## Poisson's ratio, Young's modulus and band gap in crystals that contain oxygen, calculated values

Below are 6 crystals that contain oxygen. For each, the table gives Poisson's ratio, Young's modulus and band gap as calculated with PW91 in GPAW.

```
crystal         structure  Poisson's ratio  Young's modulus (GPa)  band gap (eV)
CaSnO3   cubic perovskite           0.2646                    214          1.531
CdO           zinc blende           0.4105                     51          0.000
MgO             rock salt           0.1889                    283          4.564
HgO              wurtzite           0.4485                     23          0.000
BaSnO3   cubic perovskite           0.2284                    224          0.523
MgZnO2             P4/mmm           0.2650                    228          1.525
```

The Young's modulus follows the band gap in most cases. A larger band gap tends to mean a higher Young's modulus. CaSnO3 goes against this: its band gap is larger than that of BaSnO3 (1.531 eV against 0.523 eV), yet its Young's modulus is lower (214 GPa against 224 GPa). With PW91, calculated band gaps tend to be smaller than measured.